The table below lists the volume per atom and density I have calculated so far for 8 crystals of three elements, using rev-vdW-DF2 in CP2K 2026.2. Mean atomic masses follow from the formulas alone. They are not output of the calculations.

```
crystal,structure,volume per atom (Å³),density (g/cm³),mean atomic mass (u)
WPF,P-6m2,15.015,8.619,77.94
LuScN2,P4/mmm,12.308,8.363,61.98
SnPbSe2,P4/mmm,29.572,6.792,120.96
HfPtS4,C2/m,20.709,6.706,83.64
La2Ti2O7,Cmc2_1,12.774,5.738,44.14
RbNbO3,Amm2,13.997,5.371,45.27
Zn2TeS,P-4m2,24.568,4.907,72.60
LiAlO2,R-3m,8.191,3.341,16.48
```

I see a general tendency for a higher mean atomic mass to go with a larger volume per atom. The trend fails for WPF and Zn2TeS. WPF leads in mean atomic mass, 77.94 u to 72.60 u, and yet its volume per atom of 15.015 Å³ is smaller than the 24.568 Å³ of Zn2TeS. For the 3 entries that contain oxygen, I get a mean volume per atom of 11.654 Å³. The other crystals give a mean of 20.434 Å³.